### Crystals of three elements: electron–phonon coupling constant and elastic constant C13

Listed here are 16 crystals of three elements with their electron–phonon coupling constant and elastic constant C13, all calculated with PBEsol using the unnamed code.

```
crystal   structure  electron–phonon coupling λ  C13 (GPa)
Y3Zn2Ag      P4/mmm                         0.5         52
ScTi2N     P6_3/mmc                         0.6         55
TiCuAg         P3m1                         1.2         96
Ta2Si3Ge       P4mm                         0.3         99
ZrTiSi        P-62m                         0.2        109
Zr3HfN4      I4/mmm                         0.7        112
TiMoC        I4_1md                         0.5        113
TiRuGe       P4/nmm                         0.3        120
Ti2VC3       I4/mmm                         0.6        127
NbAl2W5       P-4m2                         0.3        131
TiCu2Ag       I-4m2                         0.4        137
ZrNb3N4       P-6m2                         0.2        164
Ta2W3C5       P-6m2                         0.5        167
TiTaN2        P-3m1                         0.5        182
Zr2TiN3       P-3m1                         0.7        188
Ti2TaW5      I4/mmm                         0.6        203
```

There is no evident connection here between elastic constant C13 and electron–phonon coupling constant.